**Calculated gap between filled and empty levels, change in volume per atom and distance to the site's neighbours of calcium-doped crystals that contain sulfur**

Listed here are gap between filled and empty levels, change in volume per atom and distance to the site's neighbours for 9 calcium-doped crystals that contain sulfur. They were obtained from calculations with the unnamed code at the r2SCAN level.

<table>
<tr><th>crystal</th><th>crystal structure</th><th>defect</th><th>gap between filled and empty levels (eV)</th><th>change in volume (%)</th><th>mean distance to neighbours (Å)</th></tr>
<tr><td>SnS</td><td>Pnma</td><td>Ca-doped, cell of 32 atoms</td><td>1.2</td><td>-1.03</td><td>2.7969</td></tr>
<tr><td>ScTlS2</td><td>P6_3/mmc</td><td>Ca-doped, cell of 32 atoms</td><td>0.0</td><td>-0.61</td><td>2.9720</td></tr>
<tr><td>PbS</td><td>rock salt</td><td>Ca-doped, cell of 54 atoms</td><td>0.8</td><td>-0.39</td><td>2.8920</td></tr>
<tr><td>Na2PS3</td><td>C2/m</td><td>Ca-doped, cell of 36 atoms</td><td>0.0</td><td>0.96</td><td>2.8488</td></tr>
<tr><td>Mg2AlAgS4</td><td>I-42m</td><td>Ca-doped, cell of 64 atoms</td><td>2.9</td><td>1.03</td><td>2.6666</td></tr>
<tr><td>CuInS2</td><td>I-42d</td><td>Ca-doped, cell of 32 atoms</td><td>0.0</td><td>1.20</td><td>2.6570</td></tr>
<tr><td>CdS</td><td>zinc blende</td><td>Ca-doped, cell of 32 atoms</td><td>1.7</td><td>1.28</td><td>2.6872</td></tr>
<tr><td>Cu2ZnSnS4</td><td>I-42m</td><td>Ca-doped, cell of 32 atoms</td><td>0.0</td><td>1.47</td><td>2.6301</td></tr>
<tr><td>ZnS</td><td>P6_3mc</td><td>Ca-doped, cell of 32 atoms</td><td>2.7</td><td>3.07</td><td>2.6012</td></tr>
</table>

The distance to the site's neighbours and the change in volume per atom broadly move in opposite directions: a larger distance to the site's neighbours usually comes with a smaller change in volume per atom. The tendency does not hold for Ca-doped PbS compared with Ca-doped SnS. With a larger distance to the site's neighbours (2.8920 Å, against 2.7969 Å for Ca-doped SnS), Ca-doped PbS has a larger change in volume per atom, -0.39 % against -1.03 %. The change in volume per atom ranges from -1.03 % for Ca-doped SnS to 3.07 % for Ca-doped ZnS.